Here we compare 13 crystals of space group P-6m2 in terms of their formation energy and density of states near the Fermi level. The values were computed with rev-vdW-DF2, using Quantum ESPRESSO 7.5. The mean atomic mass is included for reference. It comes from the formula, not from the calculations.

```
crystal     formation energy (eV/atom)  mean atomic mass (u)  DOS within 0.2 eV of the Fermi level (states/eV per atom)
BeSiN2                         -0.2923                  16.3                                                       0.10
CdGeN2                          1.0330                  53.3                                                       0.58
NbMoTe2Se2                     -0.5488                 100.3                                                       0.60
ReWTe2S2                       -0.1670                 114.9                                                       0.31
ZrMoTe4                        -0.4590                 116.3                                                       0.34
PtMoTe2Se2                     -0.2673                 117.4                                                       0.38
Ga2BiI                         -0.1181                 118.8                                                       0.25
NbSnTe4                        -0.1588                 120.3                                                       0.88
TiWTe4                         -0.3002                 123.7                                                       0.34
TaNbTe4                        -0.3795                 130.7                                                       0.99
HgSnTeSe                       -0.0491                 131.5                                                       0.35
WSnTe4                          0.0485                 135.5                                                       0.39
HgPbSe2                        -0.1116                 141.4                                                       0.18
```

Of the crystals in the table, TaNbTe4 has the highest density of states near the Fermi level, at 0.99 states/eV per atom, and BeSiN2 the lowest, at 0.10 states/eV per atom. Knowing the mean atomic mass of a crystal here tells us little about its density of states near the Fermi level, since the two do not appear to be related in any clear way. Although Ga2BiI and NbSnTe4 share nearly the same mean atomic mass (118.8 u versus 120.3 u), they differ clearly in density of states near the Fermi level, at 0.25 states/eV per atom and 0.88 states/eV per atom.